## Calculated formation energy and effective hole mass of crystals that contain gallium

This entry collects formation energy and effective hole mass for 11 crystals that contain gallium. The values come from PBE+D3 calculations carried out in CP2K.

```
crystal      structure  formation energy (eV/atom)  hole mass (mₑ)
AlGa3O6             R3                      -2.163             1.5
Li2GaInO4        P-3m1                      -1.729             1.4
GaS              P-6m2                      -0.786             0.4
MgGa2N2           R-3m                      -0.567             0.3
AlGa2P3           P3m1                      -0.552             0.2
Ga2BP3            P3m1                      -0.258             0.2
Al4GaAs5          Imm2                      -0.475             0.2
Al3GaSbAs2P         Pm                      -0.393             0.2
Ga3AsP2           P3m1                      -0.437             0.1
Al3GaSb2As2         Pm                      -0.289             0.1
Ga3As2P           P3m1                      -0.394             0.1
```

The formation energy ranges from -2.163 eV/atom for AlGa3O6 to -0.258 eV/atom for Ga2BP3. The effective hole mass and the formation energy tend to move in opposite directions across the table. Compare Ga2BP3 and Ga3AsP2: the formation energy is higher for Ga2BP3 (-0.258 eV/atom as opposed to -0.437 eV/atom), yet the effective hole mass of Ga2BP3 is larger, at 0.2 mₑ against 0.1 mₑ. The 5 crystals that contain arsenic have a mean formation energy of -0.398 eV/atom. For the remainder the mean is -1.009 eV/atom.